## Band gaps of crystals of space group P-1 that contain oxygen

We ran r2SCAN calculations in the unnamed plane-wave code on 13 crystals of space group P-1 that contain oxygen, and the table shows the resulting band gaps. These calculations start from structures that had already been relaxed with PBEsol. The mean atomic mass is not a result of the calculations but follows directly from the chemical formula.

```
crystal     band gap (eV)  mean atomic mass (u)
HfTi2VO8            0.316                    38
LuAgAs4O12          0.935                    43
V2NiO6              1.410                    29
LuV4AgO12           1.579                    38
Nb2NiO6             2.120                    38
Ta2NiO6             2.326                    57
NiP2O6              2.486                    24
LuNb4AgO12          2.557                    47
Na4SnO4             2.710                    31
LuTa4AgO12          2.732                    67
Zn2AsHO5            3.082                    32
TaNbO5              3.287                    51
Zn2PHO5             4.006                    27
```

The band gap ranges from 0.316 eV for HfTi2VO8 up to 4.006 eV for Zn2PHO5. No clear trend links the mean atomic mass to the band gap in the data shown here. Splitting the table helps here: the 3 crystals that contain vanadium reach a mean band gap of 1.102 eV, and the remaining ones 2.624 eV. A clean trend appears in the series V2NiO6 1.410 eV, Nb2NiO6 2.120 eV, Ta2NiO6 2.326 eV: as one element is exchanged for the next one down its group, the band gap goes up at each step.